**Point defects in crystals that contain magnesium: maximum atomic spin moment and maximum shift of a host atom**

Here are calculated values for 18 point defects in crystals that contain magnesium, covering maximum atomic spin moment and maximum shift of a host atom, obtained with PBEsol using the unnamed plane-wave code.

| crystal | crystal structure | defect | max. spin moment of an atom (μB) | max. shift of a host atom (Å) |
|---|---|---|---|---|
| MgS | P6_3mc | Mg vacancy (site 1 of 4), cell of 47 atoms | 0.312 | 0.077 |
| MgCr2O4 | I4_1/amd | Mg vacancy, cell of 27 atoms | 2.171 | 0.083 |
| Ba3MgTaNbO9 | P3m1 | Ba vacancy (site 2 of 3), cell of 29 atoms | 0.234 | 0.102 |
| KMgF3 | cubic perovskite | Mg vacancy, cell of 39 atoms | 0.199 | 0.122 |
| MgI2 | – | I vacancy, sheet, cell of 35 atoms | 0.059 | 0.136 |
| MgMnCr4Se8 | F-43m | Cr vacancy, cell of 27 atoms | 3.974 | 0.144 |
| MgGa2GeN4 | I-4 | Mg vacancy, cell of 31 atoms | 0.347 | 0.159 |
| Mg4ZnCdO6 | Pm | Mg vacancy (site 2 of 4), cell of 23 atoms | 0.306 | 0.175 |
| MgH2 | Imma | H vacancy (2-fold site), cell of 71 atoms | 0.020 | 0.181 |
| MgCoGeO4 | Imma | O vacancy (next to 1 Co, 1 Ge and 2 Mg), cell of 27 atoms | 2.325 | 0.184 |
| Mg14Ge5O24 | Pbam | Mg vacancy (site 6 of 6), cell of 85 atoms | 0.344 | 0.184 |
| MgFe4GeO8 | F-43m | O vacancy (next to 3 Fe and 1 Mg), cell of 27 atoms | 3.585 | 0.212 |
| Mg5ZnO6 | Cm | Mg vacancy (site 4 of 5), cell of 35 atoms | 0.182 | 0.229 |
| Mg2HfSiO6 | R3 | Mg-on-Si antisite, cell of 40 atoms | 0.149 | 0.247 |
| Mg6NiO8 | Fm-3m | Li interstitial, cell of 61 atoms | 0.642 | 0.261 |
| MgMnTeO6 | P312 | O vacancy, cell of 26 atoms | 2.550 | 0.263 |
| Mg2ZnCdO4 | P3m1 | Mg vacancy (site 2 of 2), cell of 31 atoms | 0.387 | 0.264 |
| MgF2 | P4_2/mnm | F interstitial, cell of 25 atoms | 0.428 | 0.906 |

There is no obvious connection between the maximum atomic spin moment and the maximum shift of a host atom across these crystals. Of all the entries, the Cr vacancy in MgMnCr4Se8 shows the largest maximum atomic spin moment (3.974 μB) and the H vacancy in MgH2 the smallest (0.020 μB).